Table of formation energies for crystals that contain tungsten

Calculations with PBE in VASP 6.6.1 yield the formation energies for 13 crystals that contain tungsten. These values make up the table. No calculation enters the mean atomic mass. It is derived from the formula of each crystal.

| crystal | structure | mean atomic mass (u) | formation energy (eV/atom) |
|---|---|---|---|
| HfWO4 | P-42_1m | 71.05 | -2.563 |
| W3Si5Ge | Cm | 84.95 | -0.253 |
| TaRuW | P3m1 | 155.29 | 0.149 |
| Co9Ni12W2B6 | Fm-3m | 57.49 | -0.244 |
| TiCu4W3 | I4mm | 106.70 | 0.250 |
| TaWCN | Cm | 97.70 | -0.590 |
| Hf2WSnS8 | C2/m | 76.33 | -0.954 |
| WSiGe | Pmmn | 94.85 | -0.112 |
| In3W | Fm-3m | 132.07 | 0.917 |
| WSiGe | C2/m | 94.85 | -0.113 |
| MnW | Cmmm | 119.39 | 0.116 |
| TiVW2Si4 | Pmm2 | 72.35 | -0.221 |
| PtWGe | P-62m | 150.52 | 0.116 |

The mean atomic mass broadly follows the formation energy. One exception is Co9Ni12W2B6. Its formation energy of -0.244 eV/atom exceeds the -0.954 eV/atom of Hf2WSnS8, but its mean atomic mass (57.49 u) is lower than that of Hf2WSnS8 (76.33 u). The formation energy is highest for In3W (0.917 eV/atom). It is lowest for HfWO4 (-2.563 eV/atom).